### Densities of states near the Fermi level of crystals of four elements

The table below lists the densities of states near the Fermi level of 7 crystals of four elements, as calculated with PW91 in GPAW 26.7.0. Relaxation of the crystal structures had been carried out beforehand with PBE+D3(BJ). The mean atomic mass is included for reference. It is derived from the composition, not calculated.

```
crystal     structure  DOS within 0.2 eV of the Fermi level (states/eV per atom)  mean atomic mass (u)
GaAgSb2Se5       P3m1                                                       0.22                    91
Pt2TeSe2S        P3m1                                                       0.32                   118
LiGaSb2Se5       P3m1                                                       0.20                    79
NbAsTe2Se2      P-6m2                                                       0.72                    97
GaCuSb2Se5       P3m1                                                       0.20                    86
NbSbTe2Se2      P-6m2                                                       0.69                   105
NbBiTe2Se2      P-6m2                                                       0.68                   119
```

Taken as a whole, the data suggest that a higher mean atomic mass is usually accompanied by a higher density of states near the Fermi level. An exception is Pt2TeSe2S compared with NbAsTe2Se2: its mean atomic mass is higher, 118 u against 97 u, yet its density of states near the Fermi level, 0.32 states/eV per atom, is lower than the 0.72 states/eV per atom of NbAsTe2Se2. A mean density of states near the Fermi level of 0.70 states/eV per atom is found for the 3 entries that contain niobium, compared with 0.24 states/eV per atom for the rest of the table.

Whether each of these crystals can actually be synthesized is not shown by such calculations. Some are known only as hypothetical structures.